The table below lists the calculated change in volume per atom, density of states near the Fermi level and distance to the site's neighbours of 9 point defects in crystals that contain molybdenum. All values were obtained with PBE in VASP.

| crystal | crystal structure | defect | change in volume (%) | DOS within 0.4 eV of the Fermi level (states/eV per atom) | mean distance to neighbours (Å) |
|---|---|---|---|---|---|
| MoN | P6_3/mmc | 6.25% O | 0.405 | 0.48 | 2.2403 |
| WMoN2 | P3m1 | Sb-doped, cell of 32 atoms | 2.942 | 0.47 | 2.3998 |
| MoP | WC type | Se-doped, +2% biaxial strain in the (0001) plane, cell of 36 atoms | 0.388 | 0.44 | 2.5366 |
| Co6WMo | P-6m2 | 8.33% Ni | 0.183 | 0.92 | 2.5380 |
| W3Mo5 | Pmmm | 8.33% Nb | 0.278 | 0.56 | 2.7629 |
| TaWMo2 | P2/m | 25% Ti | -0.124 | 0.59 | 2.7782 |
| Nb2W3Mo2 | Fmm2 | 25% Ta | 0.909 | 0.60 | 2.7844 |
| Au3Pt3Mo2 | P4mm | 16.7% Zn | -1.029 | 1.46 | 2.8519 |
| Nb2WMo | Pmm2 | 6.25% Pb | 1.073 | 0.66 | 3.0391 |

The distance to the site's neighbours ranges from 2.2403 Å for MoN with 6.25% O to 3.0391 Å for Nb2WMo with 6.25% Pb. Read row by row, the table suggests that the distance to the site's neighbours mostly follows the density of states near the Fermi level upward. The trend fails for MoN with 6.25% O against Se-doped MoP: MoN with 6.25% O leads in density of states near the Fermi level (0.48 states/eV per atom against 0.44 states/eV per atom), but its distance to the site's neighbours is smaller (2.2403 Å against 2.5366 Å).